### Table of band gap and effective hole mass for crystals that contain phosphorus

For this table I ran GPAW 26.7.0 with r2SCAN+D3(BJ) on 10 crystals that contain phosphorus and took their band gap and effective hole mass from the output. I should mention that the geometries were relaxed beforehand with r2SCAN.

| crystal | band gap (eV) | hole mass (mₑ) |
|---|---|---|
| Ga2In2SbAsP2 (Pm) | 0.35 | 0.1 |
| In5As3P2 (Imm2) | 0.41 | 0.1 |
| Al2Ga4As3P3 (P3m1) | 1.28 | 0.3 |
| AlGa2In3P6 (Cm) | 1.41 | 0.2 |
| Ga5As3P2 (Imm2) | 1.52 | 0.2 |
| Al2Ga4As3P3 (Pm) | 1.59 | 0.2 |
| AlGaIn2P4 (Cm) | 1.67 | 0.2 |
| Al3As2P (P3m1) | 1.75 | 0.3 |
| Al5As3P2 (Imm2) | 1.76 | 0.4 |
| Al3As2P (I-4m2) | 1.81 | 0.3 |

I get the largest band gap for Al3As2P (I-4m2) (1.81 eV) and the smallest band gap for Ga2In2SbAsP2 (0.35 eV). There is a loose tendency for crystals with a larger effective hole mass to have a larger band gap too.

Al2Ga4As3P3 (P3m1) and AlGaIn2P4 don't fit the trend. Although Al2Ga4As3P3 (P3m1) has the larger effective hole mass (0.3 mₑ versus 0.2 mₑ), its band gap is smaller: 1.28 eV against 1.67 eV. For the 7 crystals that contain aluminium I get a mean band gap of 1.61 eV, against 0.76 eV for all the others. In Al5As3P2 1.76 eV, Ga5As3P2 1.52 eV, In5As3P2 0.41 eV, each step down the group gives a smaller value of band gap.